Formation energy and density of crystals that contain cobalt

Calculated formation energy and density are given for 11 crystals that contain cobalt. The calculations were done with PET-OMat-S in UPET.

```
crystal,structure,formation energy (eV/atom),density (g/cm³)
Fe3CoPd2,P3m1,0.065,9.3
FeCo3Pd2,P3m1,0.060,9.8
Co2Ni8PdPt,Pm,0.004,10.5
Nb2Co3Ru3,P-4m2,-0.120,10.2
Co2AgPd2Si5,P4mm,-0.159,7.1
CoSb2,P2_1/c,-0.162,8.2
TiCoSn,P6_3/mmc,-0.316,7.9
TaNbAl4Co6,Pmm2,-0.421,7.9
Al6Co3Ni2Ag,P-3m1,-0.453,6.2
BaCoCuAs2,I-4m2,-0.503,6.5
VCoB2,I-4m2,-0.591,6.4
```

The formation energy and the density tend to rise together. A higher formation energy is mostly found with a higher density. One exception is Fe3CoPd2 compared with Co2Ni8PdPt: Fe3CoPd2 has the higher formation energy of the two (0.065 eV/atom against 0.004 eV/atom), yet its density is lower (9.3 g/cm³ against 10.5 g/cm³). The density ranges from 6.2 g/cm³ for Al6Co3Ni2Ag to 10.5 g/cm³ for Co2Ni8PdPt.